The formation energy and lattice parameter a of crystals of space group R-3

Here are 6 crystals of space group R-3 with their formation energy and lattice parameter a. None of these numbers were measured. They come from PBE+D3 calculations run in CP2K.

```
crystal  formation energy (eV/atom)  a (Å)
AsHSe3                       0.2388   6.48
AsTe3H                       0.2315   7.25
AsHS3                        0.2062   5.72
AsHO3                       -0.6884   4.67
NaBiO3                      -1.1764   5.71
In2O3                       -1.5062   5.63
```

As a rule, the lattice parameter a goes up with the formation energy. It is a tendency, not a law. The tendency does not hold for AsHSe3 and AsTe3H. With 0.2388 eV/atom against 0.2315 eV/atom, AsHSe3 has the higher formation energy, but with 6.48 Å against 7.25 Å, its lattice parameter a is smaller. The formation energy ranges from -1.5062 eV/atom for In2O3 up to 0.2388 eV/atom for AsHSe3.